CP2K was used to calculate the work function and density of states near the Fermi level of 12 films that contain rhodium with PBE, and the results were entered in the table. The geometries used here came from an earlier relaxation with PBEsol.

```
crystal	crystal structure	film	work function (eV)	DOS within 0.2 eV of the Fermi level (states/eV per atom)
CuRh2(110)	–	8 Å, Cu at the surface	4.81	1.401
RhIrO4(010)	Cmmm	9.5 Å	6.15	0.675
LaRhSi3(100)	I4mm	10.6 Å	3.95	0.354
TiFeRh2(110)	–	8 Å, Ti at the surface	4.51	0.970
Al2RhRu(110)	P4/mmm	6.3 Å	4.81	0.774
Li2GaRh(110)	F-43m	8.4 Å	3.64	0.430
Hf2VRh(110)	P4/mmm	4.5 Å	3.94	1.134
RhSn(001)	P2_13	7.7 Å	4.52	0.619
BaSrRh4Ge4(010)	C2/m	4.2 Å	3.68	0.683
TiRh(11-20)	WC type	7.1 Å	3.95	1.497
RhB(10-10)	NiAs type	8.7 Å	4.35	0.227
RhGe(001)	P2_13	9.7 Å	4.48	0.547
```

No crystal in the table exceeded RhIrO4(010) in work function, which came to 6.15 eV, and none fell below Li2GaRh(110), at 3.64 eV. Sorting the crystals by work function left their values of density of states near the Fermi level without any clear pattern. The work function was almost equal for LaRhSi3(100) (3.95 eV) and Hf2VRh(110) (3.94 eV), whereas the density of states near the Fermi level was distinctly different (0.354 states/eV per atom and 1.134 states/eV per atom).